Crystals that contain iron compared by density, maximum zone-centre phonon frequency without LO shift, elastic constant C12 and volume per atom

For 18 crystals that contain iron, we calculated density, maximum zone-centre phonon frequency without LO shift, elastic constant C12 and volume per atom with PET-OMat-S, using UPET. The results are given in the following table.

```
crystal              density (g/cm³)  max. phonon at Γ, no LO shift (cm⁻¹)  C12 (GPa)  volume per atom (Å³)
MgFe2B2 (I4/mmm)                 5.2                                 585.7      192.1                 9.981
MnFeNi9Pd (P4mm)                 9.0                                 280.4      149.6                11.429
VFe2 (CdI2 type)                 7.8                                 272.3      143.1                11.536
Fe3Ni2Pt (P3m1)                 10.8                                 258.2      142.8                12.273
FeCoNi6 (P4/mmm)                 8.9                                 275.2      136.8                10.903
AlFeCu3Pd3 (P-4m2)               9.1                                 280.5      135.9                13.526
Fe3Ni2 (R-3m)                    8.3                                 256.0      133.4                11.448
Nd2AlFeO6 (Fm-3m)                7.1                                 830.4      130.1                10.922
FeCuSeO (P3m1)                   5.3                                 380.4      125.4                16.651
Sr2FePtO6 (P4/mmm)               6.9                                 628.2      115.3                12.645
Sr2LaFeO6 (R-3)                  5.4                                 551.8      101.6                14.388
InFeMo (I4mm)                    9.2                                 253.8       93.5                15.988
ScHfFe4 (F-43m)                  8.8                                 341.6       72.2                14.066
Fe3Sb (Cu3Au type)               8.8                                 248.2       70.9                13.647
Ce4MnFe3Si4 (P-4m2)              6.8                                 381.1       69.6                18.215
ThAl8Fe4 (I4/mmm)                5.7                                 348.5       55.2                15.001
MnFe2Pd3 (P4/mmm)                9.5                                 232.1       39.6                14.210
Fe4Ni3Pt (I4/mmm)               10.3                                 293.4       29.8                11.963
```

Of all entries, Fe4Ni3Pt shows the lowest elastic constant C12, 29.8 GPa, and MgFe2B2 the highest, 192.1 GPa. The volume per atom and the elastic constant C12 tend to move in opposite directions: a larger volume per atom usually comes with a lower elastic constant C12. Against this trend, FeCuSeO has a larger volume per atom than Fe4Ni3Pt (16.651 Å³ versus 11.963 Å³), and still the elastic constant C12 of FeCuSeO is higher: 125.4 GPa against 29.8 GPa. AlFeCu3Pd3 and Fe3Sb have nearly the same volume per atom (13.526 Å³ and 13.647 Å³), but their elastic constant C12 differs clearly: 135.9 GPa against 70.9 GPa.